### The density, minimum direct gap and formation energy of crystals that contain silver, as calculated

The table lists density, minimum direct gap and formation energy for 9 crystals that contain silver. I calculated every value with PBEsol, running the unnamed code.

\begin{tabular}{lrrrr}
\hline
crystal & structure & density (g/cm³) & minimum direct gap (eV) & formation energy (eV/atom) \\
\hline
ZnAg2O4 & I4\_1/amd & 6.3 & 0.7 & -0.3787 \\
KNa2AgO2 & I4mm & 3.4 & 2.3 & -0.9985 \\
Ag3PS4 & I-42m & 4.8 & 1.2 & -0.1911 \\
InAgS2 & Pna2\_1 & 5.0 & 0.4 & -0.4382 \\
Cs2Ag4IBrCl4 & Pm & 4.7 & 2.1 & -0.9668 \\
Ag3PO4 & R3c & 6.4 & 0.9 & -1.0598 \\
Ag6WGeS8 & Pm & 5.5 & 1.1 & -0.2440 \\
Na4AgBr2F3 & Immm & 3.8 & 1.6 & -1.8294 \\
Ag2S & Pn-3m & 5.4 & 1.6 & 0.0303 \\
\hline
\end{tabular}

Looking at minimum direct gap, KNa2AgO2 comes out highest at 2.3 eV and InAgS2 lowest at 0.4 eV. Crystals with a higher density mostly have a smaller minimum direct gap, though not in every case. Against this, Ag3PO4 has a higher density than InAgS2 (6.4 g/cm³ against 5.0 g/cm³), while its minimum direct gap is larger: 0.9 eV against 0.4 eV.

Calculations of this kind don't show whether all of these crystals can actually be made, and some of them exist only on paper.